The following table gives elastic constant C11, elastic constant C13, elastic constant C12 and mean nearest-neighbour distance for 10 crystals of space group P-4m2. The values were obtained with MACE-MPA-0, as implemented in MACE.

| crystal | C11 (GPa) | C13 (GPa) | C12 (GPa) | mean nearest-neighbour distance (Å) |
|---|---|---|---|---|
| ZrHfO4 | 332 | 59.3 | 233.5 | 2.075 |
| RbTiCuN2 | 140 | 24.4 | 68.3 | 2.215 |
| Si3Ge | 151 | 59.9 | 28.0 | 2.383 |
| NiPd2MoGe2 | 163 | 121.7 | 142.8 | 2.502 |
| CsYCdN2 | 98 | 16.8 | 53.4 | 2.542 |
| Na2MnCoAs2 | 80 | 17.2 | 17.9 | 2.601 |
| Zn3CdTe2Se2 | 77 | 39.5 | 22.3 | 2.604 |
| Ge2SnPb | 61 | 29.8 | 19.2 | 2.688 |
| InAlSb2 | 79 | 37.8 | 21.2 | 2.739 |
| GaAu2Sn2Sb | 79 | 55.1 | 67.2 | 2.878 |

In general, the mean nearest-neighbour distance is smaller where the elastic constant C11 is higher. The tendency fails for NiPd2MoGe2 and RbTiCuN2. Although NiPd2MoGe2 has the higher elastic constant C11, 163 GPa against 140 GPa, its mean nearest-neighbour distance of 2.502 Å is larger than the 2.215 Å of RbTiCuN2. Of the crystals listed, GaAu2Sn2Sb has the largest mean nearest-neighbour distance (2.878 Å) and ZrHfO4 the smallest (2.075 Å).

The calculations leave open whether all of these crystals can be made. Some of them have only been proposed on paper.